### Point defects in crystals that contain cobalt, with defect formation energy and density of states near the Fermi level

For each of 12 point defects in crystals that contain cobalt, defect formation energy and density of states near the Fermi level are given. These were obtained with PBE, run in CP2K.

<table>
<tr><th>crystal</th><th>crystal structure</th><th>defect</th><th>defect formation energy (eV)</th><th>DOS within 0.4 eV of the Fermi level (states/eV per atom)</th></tr>
<tr><td>CoNiSi4</td><td>I4_1/amd</td><td>O interstitial, cell of 25 atoms</td><td>-0.431</td><td>0.195</td></tr>
<tr><td>Co3NiSi8</td><td>Pm-3m</td><td>Ni-on-Co antisite, cell of 24 atoms</td><td>-0.030</td><td>0.235</td></tr>
<tr><td>Co2NiSi6</td><td>Immm</td><td>Co-on-Ni antisite, cell of 36 atoms</td><td>0.118</td><td>0.282</td></tr>
<tr><td>CoNi3Si8</td><td>I4/mmm</td><td>Ni-on-Si antisite, cell of 24 atoms</td><td>0.217</td><td>0.311</td></tr>
<tr><td>CoSi2</td><td>I4/mmm</td><td>Co interstitial, −1.2% biaxial strain in the (001) plane, cell of 25 atoms</td><td>1.026</td><td>0.354</td></tr>
<tr><td>Ti2CoNiSi8</td><td>Cmmm</td><td>Ni interstitial, cell of 25 atoms</td><td>-0.305</td><td>0.362</td></tr>
<tr><td>Co3NiSi4</td><td>R3</td><td>Ni vacancy, cell of 31 atoms</td><td>1.142</td><td>0.366</td></tr>
<tr><td>Al8CoCuRu2</td><td>P4/mmm</td><td>Cu-on-Al antisite, cell of 24 atoms</td><td>0.553</td><td>0.387</td></tr>
<tr><td>ZrCo2Si2</td><td>Fmmm</td><td>Zr vacancy, −1% biaxial strain in the (110) plane, cell of 24 atoms</td><td>4.316</td><td>0.561</td></tr>
<tr><td>CoAuAs2</td><td>P-3m1</td><td>Au-on-Co antisite, cell of 36 atoms</td><td>1.192</td><td>0.642</td></tr>
<tr><td>TiCoSi</td><td>P-62m</td><td>Co vacancy, cell of 26 atoms</td><td>2.352</td><td>0.738</td></tr>
<tr><td>TiCo2</td><td>cubic Laves</td><td>Ti-on-Co antisite, cell of 24 atoms</td><td>0.878</td><td>1.405</td></tr>
</table>

Of all entries, the Ti-on-Co antisite in TiCo2 has the highest density of states near the Fermi level (1.405 states/eV per atom) and the O interstitial in CoNiSi4 the lowest (0.195 states/eV per atom). A tendency is seen: as the defect formation energy rises, the density of states near the Fermi level mostly rises with it.

Against this trend, the density of states near the Fermi level of the Zr vacancy in ZrCo2Si2 (0.561 states/eV per atom) is lower than that of the Ti-on-Co antisite in TiCo2 (1.405 states/eV per atom), even though the defect formation energy of the Zr vacancy in ZrCo2Si2 (4.316 eV) is higher than that of the Ti-on-Co antisite in TiCo2 (0.878 eV). Averaged over the 3 crystals that contain titanium, the density of states near the Fermi level is 0.835 states/eV per atom. Over the remaining crystals it is 0.370 states/eV per atom. Neutral defects are considered. Energies are given for atoms exchanged with the pure elements.